We calculated the mean nearest-neighbour distance, minimum optical phonon frequency and maximum zone-centre phonon frequency without LO shift of 14 crystals that contain copper with PET-MAD-S 1.6, using UPET. The table collects the results.

```json
[
  {"crystal": "AlCu2Ag", "structure": "F-43m", "mean nearest-neighbour distance (Å)": 2.603, "min. optical phonon at Γ (cm⁻¹)": 135, "max. phonon at Γ, no LO shift (cm⁻¹)": 263.77},
  {"crystal": "NbCu", "structure": "Cmcm", "mean nearest-neighbour distance (Å)": 2.597, "min. optical phonon at Γ (cm⁻¹)": 112, "max. phonon at Γ, no LO shift (cm⁻¹)": 261.43},
  {"crystal": "Al6Cu3Pt", "structure": "Pm", "mean nearest-neighbour distance (Å)": 2.463, "min. optical phonon at Γ (cm⁻¹)": 106, "max. phonon at Γ, no LO shift (cm⁻¹)": 392.56},
  {"crystal": "LaCu2Si2", "structure": "I4/mmm", "mean nearest-neighbour distance (Å)": 2.570, "min. optical phonon at Γ (cm⁻¹)": 81, "max. phonon at Γ, no LO shift (cm⁻¹)": 367.10},
  {"crystal": "CuIrGe2", "structure": "Pnnm", "mean nearest-neighbour distance (Å)": 2.522, "min. optical phonon at Γ (cm⁻¹)": 63, "max. phonon at Γ, no LO shift (cm⁻¹)": 267.25},
  {"crystal": "AlCuMo2S8", "structure": "P2", "mean nearest-neighbour distance (Å)": 2.309, "min. optical phonon at Γ (cm⁻¹)": 61, "max. phonon at Γ, no LO shift (cm⁻¹)": 439.94},
  {"crystal": "TiCdCu2S4", "structure": "I-42m", "mean nearest-neighbour distance (Å)": 2.327, "min. optical phonon at Γ (cm⁻¹)": 58, "max. phonon at Γ, no LO shift (cm⁻¹)": 398.09},
  {"crystal": "GaCuO2", "structure": "P6_3/mmc", "mean nearest-neighbour distance (Å)": 1.887, "min. optical phonon at Γ (cm⁻¹)": 56, "max. phonon at Γ, no LO shift (cm⁻¹)": 757.30},
  {"crystal": "GaInCu2O4", "structure": "P2/m", "mean nearest-neighbour distance (Å)": 1.896, "min. optical phonon at Γ (cm⁻¹)": 46, "max. phonon at Γ, no LO shift (cm⁻¹)": 686.88},
  {"crystal": "Hf4CuAg", "structure": "C2/m", "mean nearest-neighbour distance (Å)": 2.871, "min. optical phonon at Γ (cm⁻¹)": 26, "max. phonon at Γ, no LO shift (cm⁻¹)": 170.22},
  {"crystal": "Al6CuIr", "structure": "P-6m2", "mean nearest-neighbour distance (Å)": 2.495, "min. optical phonon at Γ (cm⁻¹)": -63, "max. phonon at Γ, no LO shift (cm⁻¹)": 410.85},
  {"crystal": "Ti3Cu5IrW", "structure": "Amm2", "mean nearest-neighbour distance (Å)": 2.571, "min. optical phonon at Γ (cm⁻¹)": -91, "max. phonon at Γ, no LO shift (cm⁻¹)": 279.16},
  {"crystal": "Cu3BiAs2P", "structure": "P-6m2", "mean nearest-neighbour distance (Å)": 2.389, "min. optical phonon at Γ (cm⁻¹)": -121, "max. phonon at Γ, no LO shift (cm⁻¹)": 345.58},
  {"crystal": "KInCuS3", "structure": "Imm2", "mean nearest-neighbour distance (Å)": 2.417, "min. optical phonon at Γ (cm⁻¹)": -192, "max. phonon at Γ, no LO shift (cm⁻¹)": 361.02}
]
```

Crystals with a larger mean nearest-neighbour distance mostly have a lower maximum zone-centre phonon frequency without LO shift. Cu3BiAs2P and Al6CuIr are one counterexample. The mean nearest-neighbour distance of Al6CuIr (2.495 Å) is larger than that of Cu3BiAs2P (2.389 Å), but the maximum zone-centre phonon frequency without LO shift of Al6CuIr (410.85 cm⁻¹) is higher than that of Cu3BiAs2P (345.58 cm⁻¹).

A word on the phonon table. Negative values mark imaginary frequencies, and a structure with an imaginary frequency is not stable in this form.